**Films with (001) faces: minimum direct gap and ionisation energy**

Scope: 16 films with (001) faces. Quantities: minimum direct gap and ionisation energy. All were calculated with HSE06@PBE in GPAW. Before these calculations, the structures were relaxed with LDA.

| crystal | crystal structure | film | minimum direct gap (eV) | ionisation energy (eV) |
|---|---|---|---|---|
| PdPtSe2S2(001) | P2_1/c | 8.4 Å | 0.8 | 5.25 |
| SiGe(001) | Pmma | 16.5 Å, H-capped | 1.4 | 4.88 |
| PbS(001) | rock salt | 8.8 Å | 1.4 | 4.60 |
| AlGaInN3(001) | P2_1 | 9.8 Å | 2.9 | 6.89 |
| MgCdO2(001) | – | 8 Å, Cd at the surface | 3.1 | 3.95 |
| TaNO(001) | P2_1/c | 5.1 Å | 3.3 | 7.62 |
| AlGaO3(001) | C2/m | 16.5 Å | 3.6 | 8.15 |
| Na4Br2O(001) | I4/mmm | 21.8 Å | 3.8 | 5.42 |
| Ta2O5(001) | C2/m | 10.3 Å | 4.1 | 7.44 |
| HfO2(001) | rutile | 8.0 Å | 4.8 | 6.39 |
| CaMoO4(001) | I4_1/a | 13.8 Å | 5.2 | 8.50 |
| MgO(001) | rock salt | 12.5 Å | 5.3 | 6.48 |
| MgSiO3(001) | Pnma | 7.1 Å | 5.3 | 8.02 |
| SiO2(001) | P4_12_12 | 8.6 Å | 5.7 | 9.26 |
| RbF(001) | rock salt | 8.2 Å | 6.9 | 7.45 |
| NaF(001) | rock salt | 11.3 Å | 7.9 | 8.66 |

SiO2(001) has the highest ionisation energy in the table, at 9.26 eV. MgCdO2(001) has the lowest, at 3.95 eV. The trend is positive. Crystals whose minimum direct gap is larger usually show a higher ionisation energy. MgO(001) and AlGaO3(001) go against this. MgO(001) has the larger minimum direct gap (5.3 eV against 3.6 eV), yet its ionisation energy is lower: 6.48 eV against 8.15 eV. HfO2(001) and TaNO(001) are another exception. HfO2(001) has the larger minimum direct gap (4.8 eV against 3.3 eV), but its ionisation energy is lower (6.39 eV against 7.62 eV).